The table below lists the bulk modulus, density, Debye temperature and maximum zone-centre phonon frequency without LO shift of 17 crystals of space group Pmm2, calculated with MACE-MPA-0 in MACE.

```
crystal,bulk modulus (GPa),density (g/cm³),elastic Debye temperature (K),"max. phonon at Γ, no LO shift (cm⁻¹)"
AlAg6Sn,74.49,8.99,192.77,184
MgPbSeS,36.25,5.25,197.81,283
NbPt2Mo,252.20,15.21,335.22,172
MnCoPdPt,178.19,12.15,349.02,199
MnCoNiPd,162.82,8.97,408.08,216
Co5PdSi5Ge,152.65,7.13,421.98,353
SrSn2PbO6,119.07,7.39,425.77,694
Ti2NbCo8Cu,200.19,8.09,433.05,358
BaCaZr2O6,129.02,5.00,458.32,731
CoNi2Cu,183.24,8.89,459.69,256
ZrHf2NbN4,268.72,10.60,472.76,489
CoNiRu,227.23,9.97,494.35,229
Mn2FeCo,205.62,8.81,511.42,226
WMoN2,439.13,12.96,623.96,631
VMoN2,338.57,7.74,687.49,500
TiNbN2,330.81,6.76,703.21,554
CrMoN2,345.81,8.03,719.51,536
```

In most cases, a higher Debye temperature is accompanied by a higher bulk modulus. Compared with NbPt2Mo, BaCaZr2O6 has the higher Debye temperature (458.32 K against 335.22 K) and nevertheless the lower bulk modulus (129.02 GPa against 252.20 GPa), contrary to the tendency.